## Minimum direct gap and maximum zone-centre phonon frequency without LO shift of crystals that contain oxygen, computed values

The minimum direct gap and maximum zone-centre phonon frequency without LO shift of the 13 crystals that contain oxygen in the following table are calculated values, obtained with PBE as implemented in the unnamed plane-wave code. Whether every crystal listed here can be made is not something these calculations reveal, and some are known only as computed structures.

| crystal | structure | minimum direct gap (eV) | max. phonon at Γ, no LO shift (cm⁻¹) |
|---|---|---|---|
| CO2 | C222_1 | 6.97 | 1198 |
| YAlO3 | R-3c | 5.10 | 737 |
| Na2MoO4 | Cmcm | 4.45 | 891 |
| YScO3 | R32 | 4.41 | 589 |
| Sr2ZrHfO6 | I4/m | 3.93 | 785 |
| YScO3 | R-3c | 3.81 | 670 |
| YAlO3 | I4/mcm | 3.72 | 766 |
| Sr3Nb2CdO9 | P-3m1 | 3.08 | 831 |
| RbLiTa2O6 | R32 | 2.33 | 888 |
| MgIn2O4 | spinel | 1.85 | 562 |
| K4VSbO6 | P3 | 1.81 | 832 |
| Ce2SiSnO8 | I-4m2 | 1.40 | 827 |
| LiAgO | P-42m | 0.85 | 705 |

The maximum zone-centre phonon frequency without LO shift is highest for CO2, at 1198 cm⁻¹, and lowest for MgIn2O4, at 562 cm⁻¹. No evident connection between the maximum zone-centre phonon frequency without LO shift and the minimum direct gap emerges from these data. Taken separately, the 4 crystals that contain yttrium average 690 cm⁻¹ in maximum zone-centre phonon frequency without LO shift, and the rest average 835 cm⁻¹.